This table covers 6 films that contain oxygen. The net spin moment per atom and mean nearest-neighbour distance shown for each were computed with PBEsol, and the runs were done in Quantum ESPRESSO 7.5.

| crystal | crystal structure | film | net moment per atom (μB) | mean nearest-neighbour distance (Å) |
|---|---|---|---|---|
| TiVO4(010) | Cmmm | 6.5 Å | 0.167 | 1.8338 |
| NbVO4(100) | Imm2 | 5.9 Å | 0.333 | 1.8300 |
| MoO2(100) | rutile | 4.6 Å | 0.382 | 1.8922 |
| Ca3MnO4(010) | C2/m | 8.3 Å | 0.625 | 2.1663 |
| Li2MnO2(0001) | P-3m1 | 15.7 Å | 1.000 | 1.9941 |
| SrFe2O3(100) | Cmmm | 3.8 Å | 1.333 | 1.9882 |

As a rule, the net spin moment per atom is larger where the mean nearest-neighbour distance is larger, with some exceptions. Compare Ca3MnO4(010) and SrFe2O3(100). The mean nearest-neighbour distance is larger for Ca3MnO4(010) (2.1663 Å against 1.9882 Å), but the net spin moment per atom of Ca3MnO4(010) is smaller (0.625 μB against 1.333 μB), contrary to the trend. The mean nearest-neighbour distance spans from 1.8300 Å for NbVO4(100) to 2.1663 Å for Ca3MnO4(010).